Crystals that contain silicon: computed maximum zone-centre phonon frequency without LO shift and effective hole mass

The table lists the maximum zone-centre phonon frequency without LO shift and effective hole mass of 11 crystals that contain silicon, which we calculate with rev-vdW-DF2 in CP2K 2026.2.

```
crystal             max. phonon at Γ, no LO shift (cm⁻¹)  hole mass (mₑ)
SiO2 (I4/mcm)                                    1008.00            2.66
SnSiO4 (Cmmm)                                     797.87            1.56
SiS2 (Ibam)                                       602.06            1.54
TiSiC2 (R3m)                                      742.29            1.42
SiSe2 (Ibam)                                      481.89            1.26
Si5GeC4 (I-4)                                     751.35            0.65
SiSnC2 (P-6m2)                                    880.00            0.59
SiC (zinc blende)                                 777.38            0.50
SiGe (zinc blende)                                396.44            0.13
SiGe2 (I-4m2)                                     389.47            0.09
SiSn (zinc blende)                                333.11            0.07
```

In most cases a larger effective hole mass comes with a higher maximum zone-centre phonon frequency without LO shift. SiS2 departs from this tendency. Its effective hole mass is larger than that of SiSnC2 (1.54 mₑ against 0.59 mₑ), but its maximum zone-centre phonon frequency without LO shift is lower (602.06 cm⁻¹ against 880.00 cm⁻¹). SiO2 gives the largest effective hole mass, 2.66 mₑ. At the other end, SiSn gives 0.07 mₑ.